# The density of states near the Fermi level and defect formation energy of point defects in crystals that contain selenium as calculated

The table below lists 10 point defects in crystals that contain selenium together with their density of states near the Fermi level and defect formation energy, all of which were calculated with LDA in CP2K.

| crystal | crystal structure | defect | DOS within 0.4 eV of the Fermi level (states/eV per atom) | defect formation energy (eV) |
|---|---|---|---|---|
| TiMoTe2Se2 | P-6m2 | Ti vacancy, cell of 23 atoms | 0.4 | 2.249 |
| ZrTiSe4 | P2/m | Zr vacancy, cell of 23 atoms | 0.3 | 6.268 |
| Zr2Ge2SeS | P4mm | Ge-on-Zr antisite (next to 4 Ge, 4 S and 1 Se), cell of 24 atoms | 0.2 | 4.161 |
| TiSeS | P3m1 | Se vacancy, cell of 26 atoms | 0.4 | 2.102 |
| Sn2Te2SeS | P3m1 | Sn-on-Te antisite (site 2 of 2), cell of 24 atoms | 0.4 | -0.012 |
| TiSnSe4 | P-3m1 | Se vacancy (next to 3 Ti), cell of 23 atoms | 0.4 | 2.448 |
| ZrMoTe2Se2 | Pm | Se-on-Te antisite (3-fold site), cell of 24 atoms | 0.5 | -0.517 |
| TiMoSe4 | P-6m2 | Mo vacancy, cell of 23 atoms | 0.6 | 5.304 |
| TiSe2 | CdI2 type | Ti vacancy, cell of 26 atoms | 0.4 | 5.651 |
| Sc2ZrAs2Se2 | Pmmm | Sc-on-Se antisite (next to 2 Sc and 2 Zr), cell of 28 atoms | 0.3 | -1.042 |

Of all the crystals in the table, the Zr vacancy in ZrTiSe4 has the highest defect formation energy, at 6.268 eV, whereas the Sc-on-Se antisite in Sc2ZrAs2Se2 has the lowest defect formation energy, at -1.042 eV. The density of states near the Fermi level does not appear to follow the defect formation energy in any clear way for these crystals. Averaged over the 6 crystals that contain titanium, the defect formation energy comes to 4.004 eV. The remaining crystals give a mean of 0.647 eV. The defects considered here are neutral, and their energies refer to atoms exchanged with the pure elements.